Below are surface energy, band gap and electron affinity of 12 films that contain bromine. All values come from PBEsol calculations run in Quantum ESPRESSO.

| crystal | crystal structure | film | surface energy (J/m²) | band gap (eV) | electron affinity (eV) |
|---|---|---|---|---|---|
| NaBr(110) | rock salt | 6.3 Å | 0.309 | 3.459 | 2.31 |
| Li2Ag2BrCl3(11-20) | R3m | 9.5 Å | 0.241 | 2.303 | 3.94 |
| PbHBrO(100) | Pnma | 10.9 Å | 0.329 | 2.734 | 3.81 |
| Ca2SbBr(11-20) | P-6m2 | 10.6 Å | 0.119 | 1.202 | 3.26 |
| CsCdBr3(10-10) | P6_3/mmc | 13.2 Å | 0.080 | 3.006 | 2.74 |
| Cs2BrClO6(010) | Cm | 6.4 Å | 0.149 | 4.400 | 2.00 |
| YTlBr4(010) | Cmmm | 5.2 Å | 0.041 | 3.248 | 3.21 |
| CaBr2(001) | Pnnm | 10.8 Å | 0.364 | 4.359 | 2.09 |
| Na5BrCl4(11-20) | R-3m | 4.0 Å | 0.290 | 4.294 | 2.02 |
| NaBrO3(001) | P2_13 | 13.3 Å | 0.193 | 4.331 | 2.50 |
| Li5BrCl4(010) | Immm | 5.1 Å | 0.143 | 4.888 | 1.43 |
| CsBrF(110) | I4/mmm | 6.1 Å | 0.083 | 2.685 | 2.91 |

The surface energy ranges from 0.041 J/m² for YTlBr4(010) to 0.364 J/m² for CaBr2(001). The surface energy and the band gap show no clear relation in this table. Mean surface energy: 0.104 J/m² for the 3 crystals that contain caesium, 0.225 J/m² for the rest.